**Computed density, formation energy and volume per atom for a set of crystals that contain phosphorus**

Using the unnamed code at the r2SCAN level, the density, formation energy and volume per atom were computed for 15 crystals that contain phosphorus, and the table below reports them.

```
crystal             density (g/cm³)  formation energy (eV/atom)  volume per atom (Å³)
Mg2GeSnAs3P (P1)                4.0                      −0.390                  25.5
Eu3BiP (P-6m2)                  5.8                      −0.929                  39.8
In5As4P (Imm2)                  5.4                      −0.387                  27.9
ThP2 (P4/nmm)                   7.4                      −1.177                  22.1
AlGaInP3 (P1)                   3.8                      −0.527                  22.1
Ga2InBP4 (P3m1)                 4.2                      −0.201                  19.4
B2PN (P-4m2)                    3.2                      −0.331                   8.7
GaB4AsP4 (R3m)                  3.8                      −0.255                  13.6
VP (NiAs type)                  5.1                      −0.889                  13.3
Cu3P (ReO3 type)                4.5                       0.262                  20.4
In3As2P (Pmm2)                  5.3                      −0.381                  27.5
Li2TaPO6 (R-3)                  6.0                      −2.508                   8.9
BaZn2P2 (I4/mmm)                5.2                      −0.817                  21.3
Al3AsP2 (P-4m2)                 2.8                      −0.705                  21.3
Zn4Cu4AsP3 (P-43m)              6.2                      −0.111                  15.3
```

Looking at the volume per atom column, Eu3BiP stands at the top with 39.8 Å³, whereas B2PN, at 8.7 Å³, has the smallest volume per atom of the table. No clear connection between the volume per atom and the density can be seen in these results.

The mean atomic mass in u, divided by the volume per atom in Å³ and multiplied by 1.6605, gives the density in g/cm³. A mean volume per atom of 13.9 Å³ is found for the 3 crystals that contain boron, and one of 22.1 Å³ for the remaining crystals.